Here we look at 9 point defects in crystals that contain titanium. For each one the table gives outward shift of the neighbours, maximum shift of a host atom and maximum gap near the Fermi level, calculated with PBE using VASP.

```json
[
  {"crystal": "Ti3VO8", "crystal structure": "Pm", "defect": "Ti vacancy (site 1 of 3), cell of 23 atoms", "mean outward shift of neighbours (Å)": 0.313, "max. shift of a host atom (Å)": 0.89, "max. gap near the Fermi level (eV)": 1.13},
  {"crystal": "TiSiC2", "crystal structure": "P6_3mc", "defect": "Si-on-C antisite (next to 3 Si and 1 Ti), cell of 32 atoms", "mean outward shift of neighbours (Å)": 0.283, "max. shift of a host atom (Å)": 0.73, "max. gap near the Fermi level (eV)": 0.31},
  {"crystal": "ZrTiPb2O6", "crystal structure": "P4mm", "defect": "O vacancy (next to 1 Zr), cell of 29 atoms", "mean outward shift of neighbours (Å)": 0.401, "max. shift of a host atom (Å)": 0.59, "max. gap near the Fermi level (eV)": 1.23},
  {"crystal": "ZrTiO4", "crystal structure": "I-4m2", "defect": "Zr vacancy, +1.6% biaxial strain in the (001) plane, cell of 29 atoms", "mean outward shift of neighbours (Å)": 0.174, "max. shift of a host atom (Å)": 0.39, "max. gap near the Fermi level (eV)": 2.10},
  {"crystal": "ZrHfTi2O8", "crystal structure": "I-4", "defect": "Ti vacancy (site 1 of 2), cell of 23 atoms", "mean outward shift of neighbours (Å)": 0.187, "max. shift of a host atom (Å)": 0.29, "max. gap near the Fermi level (eV)": 2.44},
  {"crystal": "TiPbSO2", "crystal structure": "P4mm", "defect": "Pb vacancy, cell of 29 atoms", "mean outward shift of neighbours (Å)": 0.159, "max. shift of a host atom (Å)": 0.19, "max. gap near the Fermi level (eV)": 1.19},
  {"crystal": "Zr2HfTiO8", "crystal structure": "I-42m", "defect": "O vacancy (4-fold site), cell of 23 atoms", "mean outward shift of neighbours (Å)": -0.126, "max. shift of a host atom (Å)": 0.15, "max. gap near the Fermi level (eV)": 2.45},
  {"crystal": "ZrHf2TiO8", "crystal structure": "Cm", "defect": "Ti-on-Hf antisite (site 2 of 2), cell of 36 atoms", "mean outward shift of neighbours (Å)": -0.057, "max. shift of a host atom (Å)": 0.11, "max. gap near the Fermi level (eV)": 2.84},
  {"crystal": "BaTiO3", "crystal structure": "P4mm", "defect": "Ba vacancy, cell of 29 atoms", "mean outward shift of neighbours (Å)": 0.043, "max. shift of a host atom (Å)": 0.11, "max. gap near the Fermi level (eV)": 2.03}
]
```

For the maximum gap near the Fermi level, the two ends of the range are the Ti-on-Hf antisite in ZrHf2TiO8 and the Si-on-C antisite in TiSiC2. The Ti-on-Hf antisite in ZrHf2TiO8 sits at the top with 2.84 eV, and the Si-on-C antisite in TiSiC2 sits at the bottom with 0.31 eV. Sorting the rows by maximum gap near the Fermi level reveals a pattern. Crystals whose maximum gap near the Fermi level is larger tend to have a maximum shift of a host atom that is smaller, though not in every case.

The Zr vacancy in ZrTiO4 and the Pb vacancy in TiPbSO2 go against this tendency. The Zr vacancy in ZrTiO4 has the larger maximum gap near the Fermi level of the two (2.10 eV and 1.19 eV), but its maximum shift of a host atom of 0.39 Å is larger than that of the Pb vacancy in TiPbSO2, which is 0.19 Å. The Ti vacancy in ZrHfTi2O8 and the Ba vacancy in BaTiO3 also go against the tendency. With 2.44 eV, the maximum gap near the Fermi level of the Ti vacancy in ZrHfTi2O8 is larger than the 2.03 eV of the Ba vacancy in BaTiO3. Its maximum shift of a host atom, however, is larger, at 0.29 Å compared with 0.11 Å. It helps to look at a subset. Among the crystals, 3 contain hafnium. Their mean maximum gap near the Fermi level is 2.58 eV, against 1.33 eV for the remaining ones.